Computed band gap on the k-point mesh and maximum atomic spin moment for crystals of space group P-31c

The table lists the band gap on the k-point mesh and maximum atomic spin moment of 12 crystals of space group P-31c, calculated with r2SCAN in VASP. Structural relaxation had been carried out separately, with PBE+U. A gap below 0.1 eV counts as zero. No calculation is needed for the mean atomic mass, which follows from the formula.

```
crystal     gap on the k-point mesh (eV)  mean atomic mass (u)  max. spin moment of an atom (μB)
MgVCuF6                              0.0                  28.1                               2.0
LiCrPbF6                             3.1                  42.2                               2.9
LiVHgF6                              0.7                  41.4                               1.8
MnCoCuF6                             0.0                  32.4                               4.5
SrNiAgF6                             0.0                  40.9                               1.9
ZnCoAgF6                             0.0                  38.5                               3.0
CaLiNiF6                             1.0                  24.4                               2.2
Li2Fe2B2O7                           2.4                  19.9                               4.0
CaCoAgF6                             0.0                  35.7                               3.1
FeAgPbF6                             1.6                  53.9                               4.3
SrMgFeF6                             1.1                  31.3                               3.7
K2Co2B2O7                            0.4                  25.4                               3.0
```

Among the crystals, 4 contain lithium. Their mean band gap on the k-point mesh is 1.8 eV, that of the others 0.4 eV. No evident pattern links the maximum atomic spin moment to the band gap on the k-point mesh among these crystals.